## Calculated change in volume per atom and maximum atomic spin moment of point defects in crystals that contain caesium

The table below lists the change in volume per atom and maximum atomic spin moment of 8 point defects in crystals that contain caesium, which I calculated with PBEsol in GPAW 26.7.0.

```
crystal   crystal structure                                          defect  change in volume (%)  max. spin moment of an atom (μB)
Cs2SiF6               Fm-3m                      Ga-doped, cell of 36 atoms                   0.7                               0.1
Cs2S3                Cmc2_1                                        5.56% As                   1.8                               0.2
CsCl              rock salt                      Te-doped, cell of 32 atoms                   2.3                               0.3
Cs2BrCl              P4/mmm  25% S, +1.2% biaxial strain in the (001) plane                   0.2                               0.4
CsRbIBr              P4/mmm                       S-doped, cell of 32 atoms                  -0.4                               0.4
CsCdF3     cubic perovskite                      Ag-doped, cell of 35 atoms                  -0.3                               0.5
Cs2PtH6               Fm-3m                      Fe-doped, cell of 36 atoms                  -0.8                               2.0
Cs2Mn3S4               Ibam                                        16.7% Fe                  -4.0                               4.1
```

If we sort the table by change in volume per atom, Cs2Mn3S4 with 16.7% Fe comes at one end with -4.0 % and Te-doped CsCl at the other with 2.3 %. As a rough rule, the larger the maximum atomic spin moment, the smaller the change in volume per atom, with some exceptions. Not every pair fits. For Te-doped CsCl and Ga-doped Cs2SiF6 the maximum atomic spin moment is 0.3 μB and 0.1 μB, the change in volume per atom 2.3 % and 0.7 %, so Te-doped CsCl has the larger change in volume per atom in spite of its larger maximum atomic spin moment.